## Computed work function and density of states near the Fermi level of films with (001) faces

Calculated with r2SCAN in GPAW, the work function and density of states near the Fermi level of 7 films with (001) faces are collected in the table below. Before these calculations, all structures were relaxed with LDA.

| crystal | crystal structure | film | work function (eV) | DOS within 0.2 eV of the Fermi level (states/eV per atom) |
|---|---|---|---|---|
| NbSi2(001) | I4/mmm | 16.3 Å | 4.20 | 0.301 |
| HfGe2(001) | Cmcm | 9.3 Å | 4.30 | 0.339 |
| Al5Cu(001) | – | 13 Å, Al at the surface | 4.18 | 0.345 |
| TiAl2(001) | – | 12 Å, Al at the surface | 4.34 | 0.417 |
| Ti2Al3Ge(001) | – | 12 Å, Ge at the surface | 3.84 | 0.475 |
| TiSiGe(001) | C2/c | 10.7 Å | 3.88 | 0.566 |
| Ru(001) | fcc | 5.6 Å | 4.92 | 1.584 |

For this set of crystals, density of states near the Fermi level and work function vary without any clear connection. Of the crystals in the table, 3 contain germanium. Their mean work function is 4.01 eV, while the remaining ones average 4.41 eV. With 4.92 eV, Ru(001) has the largest work function listed, while Ti2Al3Ge(001) has the smallest at 3.84 eV.